# Notes on mean nearest-neighbour distance, effective electron mass and effective hole mass of crystals of space group P-4m2

This table holds the mean nearest-neighbour distance, effective electron mass and effective hole mass of 11 crystals of space group P-4m2, calculated with PBE+D3(BJ) in CP2K 2026.2. Mean atomic mass is taken from the formula and is not an output of the runs.

| crystal | mean nearest-neighbour distance (Å) | mean atomic mass (u) | electron mass (mₑ) | hole mass (mₑ) |
|---|---|---|---|---|
| InAlN2 | 1.98 | 42.5 | 0.157 | 0.34 |
| GaAlN2 | 1.91 | 31.2 | 0.251 | 0.51 |
| CaHgCl4 | 2.65 | 63.7 | 0.361 | 1.13 |
| InAlSb2 | 2.72 | 96.3 | 0.038 | 0.08 |
| AlBAs2 | 2.22 | 46.9 | 0.215 | 0.22 |
| ZnHgCl4 | 2.42 | 68.0 | 0.488 | 1.11 |
| Zn2TeSe | 2.52 | 84.3 | 0.084 | 0.19 |
| Al2SbAs | 2.53 | 62.7 | 0.139 | 0.19 |
| Al4As3P | 2.43 | 45.5 | 0.311 | 0.27 |
| AlGa2InAs4 | 2.49 | 72.6 | 0.027 | 0.07 |
| Al2SbP | 2.47 | 51.7 | 0.232 | 0.24 |

As a rule in this table, a larger mean nearest-neighbour distance goes together with a higher mean atomic mass. One pair that does not fit is CaHgCl4 (mean nearest-neighbour distance 2.65 Å, mean atomic mass 63.7 u) and Zn2TeSe (mean nearest-neighbour distance 2.52 Å, mean atomic mass 84.3 u). The mean nearest-neighbour distance of CaHgCl4 is larger, and still its mean atomic mass is lower. Of all entries, InAlSb2 comes out with the largest mean nearest-neighbour distance (2.72 Å). The smallest mean nearest-neighbour distance is that of GaAlN2, at 1.91 Å.